This table gives calculated density of states near the Fermi level and density for 16 crystals of space group P4/mmm that contain oxygen. The calculations used r2SCAN and were run in VASP. As a quantity determined by the formula, the mean atomic mass is not among the calculated results.

| crystal | DOS within 0.2 eV of the Fermi level (states/eV per atom) | density (g/cm³) | mean atomic mass (u) |
|---|---|---|---|
| CrSeO6 | 0.46 | 4.102 | 28 |
| CrTeO6 | 0.23 | 4.580 | 34 |
| Ca2NbSnO6 | 0.37 | 4.962 | 39 |
| SrCaNb2O6 | 0.24 | 5.241 | 41 |
| KYNb2O6 | 0.30 | 5.310 | 41 |
| BaSc2SnO6 | 0.60 | 5.376 | 44 |
| NaLaNb2O6 | 0.28 | 5.703 | 44 |
| SrAl2PbO6 | 0.50 | 6.881 | 44 |
| LiInO | 0.13 | 5.734 | 46 |
| ReMoO6 | 0.16 | 5.820 | 47 |
| BaSrNb2O6 | 0.26 | 6.247 | 51 |
| RbRu2BiO6 | 0.42 | 8.019 | 59 |
| BaCaTa2O6 | 0.24 | 7.960 | 64 |
| NbFePb2O6 | 0.12 | 8.523 | 66 |
| SrTa2SnO6 | 0.39 | 8.354 | 66 |
| HfNbPb2O6 | 0.38 | 9.484 | 78 |

Among these crystals, BaSc2SnO6 shows the highest density of states near the Fermi level (0.60 states/eV per atom), while NbFePb2O6 shows the lowest (0.12 states/eV per atom). Within this set, the density of states near the Fermi level does not follow the mean atomic mass in any recognizable way. For the 3 crystals that contain tin, the mean density of states near the Fermi level comes to 0.45 states/eV per atom, whereas the other crystals average 0.29 states/eV per atom.

Calculations of this kind do not show whether all of these crystals can be made, and some of them exist only on paper.